## Band gaps across crystals of space group P6_222

Here are 8 crystals of space group P6_222 with their band gaps. The values come from HSE06@PBE calculations run in GPAW. All structures come from an earlier relaxation with r2SCAN. Mean atomic mass is listed for reference. It follows from the formula.

```
crystal  mean atomic mass (u)  band gap (eV)
SiS2                    30.74           3.02
SiO2                    20.03           7.53
SiSe2                   62.01           1.78
MoSn2                  111.12           0.64
CO2                     14.67           8.67
GeO2                    34.88           5.19
SnO2                    50.24           3.69
BeF2                    15.67          10.40
```

Of all the crystals here, MoSn2 has the smallest band gap, 0.64 eV, and BeF2 the largest, 10.40 eV. As a rule, though with exceptions, the mean atomic mass is lower where the band gap is larger. GeO2 and SiS2 go against this. GeO2 has the larger band gap of the two (5.19 eV against 3.02 eV), yet its mean atomic mass is higher: 34.88 u against 30.74 u.